Crystals of two elements compared by maximum atomic spin moments

SIESTA 5.4.2 calculations at the vdW-DF-cx level gave the maximum atomic spin moments of 8 crystals of two elements shown in the table. Before the calculations, the structures were relaxed using PBEsol. Unlike the other columns, the mean atomic mass is not calculated but taken from the formula.

| crystal | structure | mean atomic mass (u) | max. spin moment of an atom (μB) |
|---|---|---|---|
| Co6Rh | Cmcm | 65.2 | 1.712 |
| Cr2O3 | R-3c | 30.4 | 2.836 |
| AgIr | P4/mmm | 150.0 | 0.201 |
| FeAs | Pnma | 65.4 | 0.973 |
| InCo | CsCl type | 86.9 | 0.185 |
| VO2 | C2/m | 27.6 | 1.089 |
| FeB | Pnma | 33.3 | 1.131 |
| CoW | CsCl type | 121.4 | 0.927 |

Of all crystals in the table, Cr2O3 has the largest maximum atomic spin moment, at 2.836 μB. InCo has the smallest, at 0.185 μB. A higher mean atomic mass usually goes together with a smaller maximum atomic spin moment in this table. The trend is broken by Co6Rh and VO2. With 65.2 u, Co6Rh has a higher mean atomic mass than VO2 with 27.6 u, but the maximum atomic spin moment of Co6Rh (1.712 μB) is larger than that of VO2 (1.089 μB).